Values of net spin moment per atom and density of states near the Fermi level for films with (110) faces

For 21 films with (110) faces, the net spin moment per atom and density of states near the Fermi level were computed with PBEsol using GPAW, and the results are given in the table.

```
crystal         crystal structure                     film  net moment per atom (μB)  DOS within 0.2 eV of the Fermi level (states/eV per atom)
Fe3Si(110)                  Fm-3m                    7.9 Å                     1.436                                                       0.87
CoNi3B2(110)                 Fmm2                    5.4 Å                     0.112                                                       0.92
Fe5Co3Ru2(110)                  –  10 Å, Ru at the surface                     1.955                                                       1.04
FeCo3(110)                   Pmmm                    6.0 Å                     1.894                                                       0.91
NiCu(110)                  P4/nmm                    7.0 Å                     0.249                                                       1.12
VPtSi(110)           half-Heusler                    6.1 Å                     0.250                                                       0.83
MnFe3(110)                 P4/mmm                    7.8 Å                     1.977                                                       1.19
MnAl2Fe(110)               P4/mmm                    4.0 Å                     1.196                                                       0.74
Fe5Ni2(110)                     –  14 Å, Ni at the surface                     1.808                                                       1.03
ZrCo2Sn(110)              Heusler                    4.4 Å                     0.000                                                       0.94
AlFe3Co2(110)              P4/mmm                    3.9 Å                     1.848                                                       0.82
MnZn2Au(110)               P4/mmm                    3.9 Å                     0.938                                                       0.66
GaFeCo2(110)                    –   8 Å, Ga at the surface                     1.273                                                       0.62
CoNiPd(110)                  I4mm                    3.7 Å                     1.038                                                       1.37
FeCoB(110)                   Fmmm                    7.1 Å                     1.032                                                       0.76
V2PtIr(110)                     –   8 Å, Pt at the surface                     0.130                                                       1.28
CoNiSi2(110)                 Pmm2                    4.3 Å                     0.000                                                       0.79
Ni3Pt(110)                 P4/mmm                    5.6 Å                     0.657                                                       1.67
MnPtSb(110)          half-Heusler                    8.7 Å                     1.338                                                       0.35
VFe(110)                CsCl type                   16.1 Å                     0.238                                                       1.18
Fe3Ni5Ru2(110)                  –   9 Å, Ru at the surface                     1.319                                                       1.33
```

CoNiPd(110) and FeCoB(110) have nearly the same net spin moment per atom (1.038 μB and 1.032 μB), but their density of states near the Fermi level differs clearly: 1.37 states/eV per atom against 0.76 states/eV per atom. The net spin moment per atom and the density of states near the Fermi level of these crystals show no evident connection. A mean net spin moment per atom of 1.452 μB is found for the 11 crystals that contain iron, against 0.471 μB for all others in the table.